# Results for crystals of three elements: volume per atom and formation energy

We calculated the volume per atom and formation energy of 18 crystals of three elements with PBE, using VASP 6.6.1. The results are collected in the table.

| crystal | structure | volume per atom (Å³) | formation energy (eV/atom) |
|---|---|---|---|
| Ta3Nb5N8 | Imm2 | 10.74 | −1.122 |
| ErFe2C2 | Fddd | 11.06 | −0.284 |
| ScNbH2 | Pmmm | 11.65 | −0.307 |
| Ta2Co3Si | P6_3/mmc | 12.79 | −0.501 |
| CsCr2O6 | Fd-3m | 13.27 | −1.645 |
| Nb2Fe3Si | P-3m1 | 13.29 | −0.417 |
| Ni3IrSi8 | P4/mmm | 13.92 | −0.403 |
| Ni3PtSi8 | R-3m | 14.24 | −0.351 |
| Mn4Pt3Si | C2 | 14.78 | −0.322 |
| TiMn2P12 | C2/c | 14.94 | −0.419 |
| TiNb3Ir8 | P-4m2 | 16.17 | −0.269 |
| TmV4Al8 | I4/mmm | 16.53 | −0.256 |
| Tm2MnSi3 | P6_3/mmc | 18.23 | −0.592 |
| Dy2ZnFe2 | Fdd2 | 18.98 | −0.033 |
| Mn2ZnSe4 | spinel | 21.80 | −0.499 |
| ZnCdSe2 | P3m1 | 26.65 | −0.637 |
| WMoS6 | P4mm | 32.95 | −0.087 |
| Ba3Cd2Bi3 | P-4m2 | 39.73 | −0.493 |

The formation energy ranged from −1.645 eV/atom for CsCr2O6 to −0.033 eV/atom for Dy2ZnFe2. Sorting the crystals by formation energy did not bring the volume per atom into any clear order.